# Band gap and effective hole mass of crystals that contain caesium

Here are band gap and effective hole mass for 11 crystals that contain caesium. All values come from WC calculations run in FLEUR MaX-R8.1. The crystal structures were relaxed beforehand with PBEsol.

| crystal | structure | band gap (eV) | hole mass (mₑ) |
|---|---|---|---|
| Cs4HF3 | Pm-3m | 2.7 | 0.545 |
| Cs3KF4 | Pm-3m | 5.3 | 1.658 |
| Cs4ZnCl6 | Im-3m | 4.0 | 2.750 |
| Cs4H3F | Pm-3m | 2.0 | 0.593 |
| CsH | CsCl type | 2.6 | 0.407 |
| CsAu | CsCl type | 0.8 | 0.146 |
| CsNaPb2Br6 | P4/mmm | 1.5 | 0.144 |
| Cs4ClF3 | Pm-3m | 5.1 | 1.857 |
| Cs2RbI3 | I4/mmm | 3.9 | 1.188 |
| CsInO2 | P6_3/mmc | 2.1 | 0.840 |
| Cs2InBiF6 | Fm-3m | 1.9 | 0.312 |

Of all crystals in the table, Cs3KF4 has the largest band gap (5.3 eV) and CsAu the smallest band gap (0.8 eV). There is a general tendency for a larger band gap to come with a larger effective hole mass. Cs4HF3 and CsInO2 don't fit this. The band gap of Cs4HF3 is larger (2.7 eV vs. 2.1 eV), but its effective hole mass of 0.545 mₑ is smaller than the 0.840 mₑ of CsInO2.